# Elastic constant C11, maximum zone-centre phonon frequency without LO shift and density of crystals that contain yttrium

We collect here the elastic constant C11, maximum zone-centre phonon frequency without LO shift and density of 17 crystals that contain yttrium. Each value was computed with PET-OMat-S using UPET.

| crystal | C11 (GPa) | max. phonon at Γ, no LO shift (cm⁻¹) | density (g/cm³) |
|---|---|---|---|
| YScN2 (I4_1/amd) | 328.7 | 471 | 5.10 |
| Y3Sc3GaN7 (R3m) | 319.6 | 596 | 5.35 |
| Y2ScInN4 (R3m) | 311.7 | 578 | 6.06 |
| Y2ScAlN4 (R-3m) | 309.5 | 624 | 5.15 |
| RbYCr2O6 (P4/mmm) | 178.8 | 606 | 5.37 |
| Y4GaN5 (R3m) | 163.4 | 613 | 4.80 |
| YRu3Pb2 (P6/mmm) | 159.4 | 226 | 10.78 |
| YTiFe4 (F-43m) | 153.6 | 319 | 6.91 |
| YPtBi (half-Heusler) | 130.6 | 153 | 10.66 |
| GdYAs2 (R-3m) | 125.1 | 181 | 6.51 |
| Y3ScAu4 (Im-3m) | 110.2 | 158 | 10.14 |
| Y3ScHg4 (Im-3m) | 89.5 | 154 | 9.28 |
| Ca2Y2As2C (P-6m2) | 89.1 | 382 | 3.83 |
| YMg3Si2 (P6/mmm) | 89.0 | 397 | 2.92 |
| YSc3N (Pm-3m) | 85.9 | 268 | 3.92 |
| YCoPb5 (P4/mmm) | 60.2 | 120 | 10.47 |
| YFeTe3 (cubic perovskite) | 48.4 | 199 | 6.37 |

YScN2 shows the highest elastic constant C11 in the table, with 328.7 GPa. YFeTe3 lies at the other end, with 48.4 GPa. Crystals with a higher maximum zone-centre phonon frequency without LO shift tend to have a higher elastic constant C11. A counterexample is found in YSc3N and YPtBi. With 268 cm⁻¹ against 153 cm⁻¹, YSc3N has the higher maximum zone-centre phonon frequency without LO shift. With 85.9 GPa against 130.6 GPa, its elastic constant C11 is still lower than that of YPtBi.